### Calculated volume per atom, density and formation energy of crystals that contain mercury

This table gives calculated values of the volume per atom, density and formation energy for 15 crystals that contain mercury. The calculations used SevenNet-l3i5 as implemented in SevenNet 0.13.0.

```
crystal                volume per atom (Å³)  density (g/cm³)  formation energy (eV/atom)
HgPtSi (half-Heusler)                19.634           11.946                       −0.02
Nb6HgSn (Pm-3)                       18.960            9.598                       −0.03
AuHg2PtGe2 (R-3m)                    22.824           11.380                       −0.08
Hg3SeS2 (P3m1)                       28.324            7.278                       −0.16
BeHg2Te2Se (I-4m2)                   29.620            6.955                       −0.23
Cu2HgGeS4 (I-42m)                    20.476            5.358                       −0.29
HgPbSe2 (R-3m)                       27.036            8.687                       −0.30
HgPbSe2 (P3m1)                       35.416            6.631                       −0.30
MgHg2SeS2 (P3m1)                     26.998            5.829                       −0.54
CaMg2HgSe4 (R3m)                     23.421            5.363                       −1.07
Lu2HgS4 (spinel)                     24.758            6.504                       −1.53
Mg4Hg3O7 (R-3m)                      11.772            8.171                       −1.53
Cs2HgPbF6 (P4/mmm)                   22.024            5.938                       −2.31
MgHgF4 (Cmmm)                        14.306            5.821                       −2.46
CaHgF4 (Cmmm)                        17.139            5.114                       −2.68
```

Among these crystals, the formation energy is highest for HgPtSi and lowest for CaHgF4, at −0.02 eV/atom and −2.68 eV/atom respectively. On the whole, the formation energy and the density rise together: where the formation energy is higher, the density is mostly higher too. One counterexample is Cu2HgGeS4, whose formation energy of −0.29 eV/atom is higher than that of Mg4Hg3O7 (−1.53 eV/atom), although its density, 5.358 g/cm³, is lower than the 8.171 g/cm³ of Mg4Hg3O7. Of the crystals listed, 3 contain fluorine. Their mean formation energy is −2.48 eV/atom, while that of the others is −0.51 eV/atom.